Calculated band gap and effective electron mass for crystals of space group Amm2 that contain oxygen

This table covers 8 crystals of space group Amm2 that contain oxygen. It shows band gap and effective electron mass. These were computed with LAK, using VASP 6.6.1. Before these calculations, the structures had been relaxed with PBE.

```
crystal     band gap (eV)  electron mass (mₑ)
Ba3Ti2SnO9           2.80               2.370
Ca3Ti2SnO9           3.01               1.074
KLaTi2O6             2.72               1.032
Ca2TiSnO6            3.23               0.645
Ca2ZrSnO6            3.45               0.477
Ca2HfSnO6            3.78               0.390
GeSnO3               1.73               0.353
Ba2CaSn3O9           1.80               0.211
```

Knowing the effective electron mass of a crystal here does not help to guess its band gap. The band gap ranges from 1.73 eV for GeSnO3 to 3.78 eV for Ca2HfSnO6. For the 5 crystals that contain calcium, the mean band gap comes to 3.05 eV. For all other crystals, it comes to 2.42 eV. In the series Ca2TiSnO6 3.23 eV, Ca2ZrSnO6 3.45 eV, Ca2HfSnO6 3.78 eV, one element moves down its group. The band gap rises steadily. These results say nothing about whether each crystal can be made. Some of them exist only on paper.